Crystals of three elements and their calculated Fermi velocity and density of states near the Fermi level

Listed below are the Fermi velocity and density of states near the Fermi level of 8 crystals of three elements, as calculated in PySCF with LDA. The crystal structures used in these calculations had previously been relaxed with PBE. Whereas the other quantities were calculated, the mean atomic mass is fixed by the chemical formula.

| crystal | mean Fermi velocity (×10⁵ m/s) | mean atomic mass (u) | DOS within 0.2 eV of the Fermi level (states/eV per atom) |
|---|---|---|---|
| Ta2SiGe (Pmmm) | 8.28 | 115.65 | 0.40 |
| TiNbN2 (P4/mmm) | 7.82 | 42.20 | 0.46 |
| CdSnTe2 (R-3m) | 5.99 | 121.58 | 0.28 |
| TaPbSe2 (P-6m2) | 4.88 | 136.52 | 0.44 |
| GaBBi2 (P3m1) | 4.47 | 124.62 | 0.21 |
| SiSn2Pb (P3m1) | 4.33 | 118.18 | 0.22 |
| CdHgO2 (P4/mmm) | 3.58 | 86.25 | 0.18 |
| CoAgO2 (P4/mmm) | 2.06 | 49.70 | 1.08 |

The density of states near the Fermi level does not appear to follow the Fermi velocity in any consistent way across this set of crystals. Among these crystals, the Fermi velocity is highest for Ta2SiGe (8.28 ×10⁵ m/s) and lowest for CoAgO2 (2.06 ×10⁵ m/s).